Crystals that contain sodium: minimum optical phonon frequency and maximum zone-centre phonon frequency without LO shift

This table covers 9 crystals that contain sodium. It shows minimum optical phonon frequency and maximum zone-centre phonon frequency without LO shift. These were computed with MACE-MPA-0, using MACE.

```
crystal,structure,min. optical phonon at Γ (cm⁻¹),"max. phonon at Γ, no LO shift (cm⁻¹)"
NaScO2,I4_1/amd,107,452
NaAu2,cubic Laves,48,175
Na3Bi,P6_3/mmc,34,176
NaHf2BiO6,P4mm,-32,764
NaYZr2O6,Amm2,-78,790
NaLaPb2O6,P4/mmm,-124,600
NaLaTi2O6,Fm-3m,-178,855
NaCa2V3O10,P4/mmm,-215,999
NaHfTiBiO6,F-43m,-241,855
```

- NaScO2 has the highest minimum optical phonon frequency, at 107 cm⁻¹. NaHfTiBiO6 has the lowest, at -241 cm⁻¹.
- Sort the crystals by minimum optical phonon frequency. The maximum zone-centre phonon frequency without LO shift then mostly falls along the list. So a higher minimum optical phonon frequency tends to go with a lower maximum zone-centre phonon frequency without LO shift.
- NaScO2 and NaAu2 are one exception. The minimum optical phonon frequency of NaScO2 is higher (107 cm⁻¹ against 48 cm⁻¹). But its maximum zone-centre phonon frequency without LO shift is higher (452 cm⁻¹ against 175 cm⁻¹).

A negative frequency in this table is not a real negative value. It stands for an imaginary frequency. So the structure, in this form, is not stable.